I calculated the defect formation energy, outward shift of the neighbours and maximum shift of a host atom of 13 point defects in crystals that contain nitrogen with PET-OMat-S. The program used was UPET 0.3.1. The results are collected in the table.

\begin{tabular}{lrrrrr}
\hline
crystal & crystal structure & defect & defect formation energy (eV) & mean outward shift of neighbours (Å) & max. shift of a host atom (Å) \\
\hline
HfSi3Ge2N8 & C2 & Ge vacancy, cell of 27 atoms & 5.052 & -0.289 & 1.20 \\
Al2PN & P3m1 & N vacancy, cell of 35 atoms & 3.315 & 0.131 & 0.33 \\
V3Mn3Ga2N2 & P-4m2 & Mn-on-Ga antisite (next to 4 Mn and 8 V), cell of 40 atoms & 0.408 & -0.107 & 0.31 \\
Ga4P3N & P-4m2 & P-on-N antisite, cell of 32 atoms & -0.797 & 0.260 & 0.26 \\
Sc3Al2InN6 & P4mm & Al-on-In antisite, cell of 48 atoms & -3.129 & -0.112 & 0.15 \\
ScTiN2 & Pmmn & Ti vacancy, cell of 31 atoms & 4.400 & 0.106 & 0.14 \\
Ti5CN4 & C2/m & Ti vacancy (next to 6 N), cell of 29 atoms & 3.487 & 0.074 & 0.11 \\
ZrHfCN & R3m & C vacancy, cell of 27 atoms & 1.900 & 0.091 & 0.10 \\
Ge2SiN4 & P2\_1/m & Si-on-Ge antisite (site 2 of 2), cell of 28 atoms & -2.400 & -0.084 & 0.09 \\
GaAlN2 & P3m1 & Ga-on-Al antisite (site 2 of 3), cell of 48 atoms & 1.878 & 0.051 & 0.06 \\
ZrHf3CN3 & R3m & N vacancy (site 1 of 3), cell of 31 atoms & 3.664 & 0.037 & 0.04 \\
TaNbN2 & P-3m1 & N vacancy (next to 6 Nb), +1.2\% biaxial strain in the (0001) plane, cell of 31 atoms & 1.946 & -0.020 & 0.03 \\
Al2GaN3 & R3 & N vacancy (site 1 of 4), cell of 47 atoms & 4.590 & 0.011 & 0.03 \\
\hline
\end{tabular}

Of all crystals in the table, the Ge vacancy in HfSi3Ge2N8 has the highest defect formation energy, at 5.052 eV. The Al-on-In antisite in Sc3Al2InN6 has the lowest defect formation energy, at −3.129 eV. Knowing the defect formation energy of a crystal in this table does not help much to guess its maximum shift of a host atom. Two conditions apply to the defects. They are neutral. Their energies are taken relative to the pure elements, with which atoms are exchanged.